The following table collects shear modulus, maximum zone-centre phonon frequency without LO shift, lattice parameter a and Poisson's ratio for 7 crystals of space group Pm-3m. These are calculated values, obtained with SevenNet-l3i5 using SevenNet.

```
crystal   shear modulus (GPa)  max. phonon at Γ, no LO shift (cm⁻¹)  a (Å)  Poisson's ratio
GaW3C                    48.5                                 505.0  4.165             0.40
Sc3ZnO                   36.9                                 350.3  4.383             0.31
La3InO                   17.7                                 260.9  5.114             0.37
Ti4C3N                  166.8                                 598.2  4.324             0.23
AlFe3C                   82.8                                 798.8  3.755             0.32
ZrHf3N4                 119.8                                 523.3  4.555             0.30
MgZn3Se4                 31.8                                 212.5  5.412             0.30
```

Crystals with a higher maximum zone-centre phonon frequency without LO shift tend to have a higher shear modulus as well. An exception is La3InO. Its maximum zone-centre phonon frequency without LO shift (260.9 cm⁻¹) is higher than that of MgZn3Se4 (212.5 cm⁻¹), while its shear modulus (17.7 GPa) is lower than that of MgZn3Se4 (31.8 GPa). Among the crystals, 3 contain carbon. Their mean maximum zone-centre phonon frequency without LO shift is 634.0 cm⁻¹, against 336.8 cm⁻¹ for the other crystals. Of all the crystals listed, AlFe3C has the highest maximum zone-centre phonon frequency without LO shift, at 798.8 cm⁻¹. The lowest maximum zone-centre phonon frequency without LO shift belongs to MgZn3Se4, at 212.5 cm⁻¹.